All the values in the table below come from calculations, not measurements: revPBE+D3(BJ) in SIESTA 5.4.2 was used to work out the density and band gap of 8 crystals of two elements.

| crystal | density (g/cm³) | band gap (eV) |
|---|---|---|
| Ge3N4 (I-43d) | 5.7 | 1.789 |
| InSb (zinc blende) | 5.6 | 0.000 |
| InAs (zinc blende) | 5.5 | 0.000 |
| InP (zinc blende) | 4.7 | 0.874 |
| SrF2 (Pnma) | 4.5 | 7.211 |
| BeO (wurtzite) | 3.0 | 7.616 |
| RbH (rock salt) | 2.6 | 3.099 |
| KF (rock salt) | 2.5 | 6.396 |

As a rule, crystals with a larger band gap have a lower density, though there are exceptions. Compare Ge3N4 with InAs. Although Ge3N4 has the larger band gap of the two (1.789 eV and 0.000 eV), its density of 5.7 g/cm³ is higher than the 5.5 g/cm³ of InAs. The mean band gap is 0.291 eV for the 3 crystals that contain indium, and 5.222 eV for those that do not.

With revPBE+D3(BJ), calculated band gaps usually come out smaller than the measured values.